We report the maximum shift of a host atom and defect formation energy of 9 tungsten vacancies, calculated at the PET-OMAD-S level with UPET 0.3.1.

| crystal | crystal structure | defect | max. shift of a host atom (Å) | defect formation energy (eV) |
|---|---|---|---|---|
| TiWN2 | P3m1 | W vacancy (site 2 of 2), cell of 31 atoms | 0.362 | 1.183 |
| MgW | Cmmm | W vacancy, −1.5% biaxial strain in the (001) plane, cell of 35 atoms | 0.199 | 2.569 |
| ReW3 | Pm-3n | W vacancy, cell of 31 atoms | 0.138 | 3.436 |
| W2MoSi6 | C222 | W vacancy, cell of 35 atoms | 0.114 | 2.537 |
| Zr2WSi2 | P4/mbm | W vacancy, cell of 29 atoms | 0.102 | 1.776 |
| WMoC2 | Pmm2 | W vacancy, cell of 31 atoms | 0.089 | 5.224 |
| NbW2 | I4/mmm | W vacancy, cell of 26 atoms | 0.068 | 3.588 |
| TaWMo | I4mm | W vacancy, cell of 26 atoms | 0.063 | 3.666 |
| TaW3Si8 | I4/mmm | W vacancy (site 1 of 2), cell of 23 atoms | 0.030 | 4.213 |

The data show a tendency for maximum shift of a host atom to be smaller where defect formation energy is higher. An exception is the W vacancy in MgW, whose defect formation energy of 2.569 eV exceeds that of the W vacancy in Zr2WSi2 (1.776 eV), yet whose maximum shift of a host atom (0.199 Å) is larger than that of the W vacancy in Zr2WSi2 (0.102 Å). With 5.224 eV, the defect formation energy of the W vacancy in WMoC2 is the highest in the set. At the other end, the W vacancy in TiWN2 has 1.183 eV. Defect energies are for neutral defects, with atoms exchanged with the pure elements.